VASP 6.6.1 calculations with MS2 give the Young's modulus, bulk modulus and lattice parameter a of the 12 crystals with the rock-salt structure listed here.

```
crystal  Young's modulus (GPa)  bulk modulus (GPa)  a (Å)
TaN                      315.2               359.8  4.385
TaC                      558.1               348.0  4.448
TiN                      500.7               308.2  4.234
HfN                      419.1               294.8  4.496
HfC                      475.2               257.1  4.612
GaN                      388.6               246.5  4.206
ScN                      411.8               220.4  4.499
InN                      245.6               167.1  4.641
SnSb                      76.6                62.9  6.072
PbS                       84.1                61.7  5.927
InSb                      29.7                57.2  6.020
PbSe                      76.6                54.5  6.137
```

- Where the bulk modulus is higher, the Young's modulus is usually higher too.
- Compared with HfC, TaN has a higher bulk modulus, 359.8 GPa against 257.1 GPa, but a lower Young's modulus, 315.2 GPa against 475.2 GPa.
- Crystals that contain nitrogen (6 in total) average 380.2 GPa in Young's modulus, the others 216.7 GPa.